### A worked example: volume per atom, band gap and formation energy in crystals that contain hafnium

Here we look at 14 crystals that contain hafnium. For each one, the volume per atom, band gap and formation energy were computed with revPBE, using SIESTA, and the results are collected in the table.

| crystal | volume per atom (Å³) | band gap (eV) | formation energy (eV/atom) |
|---|---|---|---|
| Hf3TiO8 (I-42m) | 11.3 | 3.31 | −3.3426 |
| Hf3TiO8 (P-43m) | 11.1 | 3.32 | −3.2285 |
| Hf3SiO8 (P-43m) | 10.8 | 4.20 | −3.1024 |
| HfWO5 (I4mm) | 19.9 | 1.48 | −2.4902 |
| HfGeO4 (F-43m) | 26.4 | 4.69 | −2.2589 |
| Hf3N4 (Fd-3m) | 13.5 | 0.97 | −1.7258 |
| ZrHf2N4 (spinel) | 13.6 | 0.83 | −1.7101 |
| ZrHfNbN3 (Imm2) | 11.8 | 0.00 | −1.5422 |
| ZrHfTaN3 (P2_1/m) | 11.7 | 0.00 | −1.4948 |
| Sr2HfMoN4 (C2/m) | 13.8 | 0.00 | −1.0376 |
| HfP2S6 (Fdd2) | 28.7 | 2.29 | −0.7499 |
| HfNi2Si2 (I4/mmm) | 13.9 | 0.00 | −0.7346 |
| HfCo3B2 (P6/mmm) | 10.4 | 0.00 | −0.5588 |
| HfTiSi2Ge2 (P2) | 16.5 | 0.00 | −0.4194 |

A mean band gap of 3.40 eV for the 5 crystals that contain oxygen stands against 0.45 eV for all the others. Sort the rows by band gap and the formation energy mostly drops as you go, so a larger band gap usually means a lower formation energy. Not every pair follows this rule. HfGeO4 has a larger band gap than Hf3TiO8 (I-42m) (4.69 eV against 3.31 eV), yet its formation energy is higher: −2.2589 eV/atom against −3.3426 eV/atom. As a rule, volumes from revPBE come out slightly larger than measured values, so the densities come out slightly too low.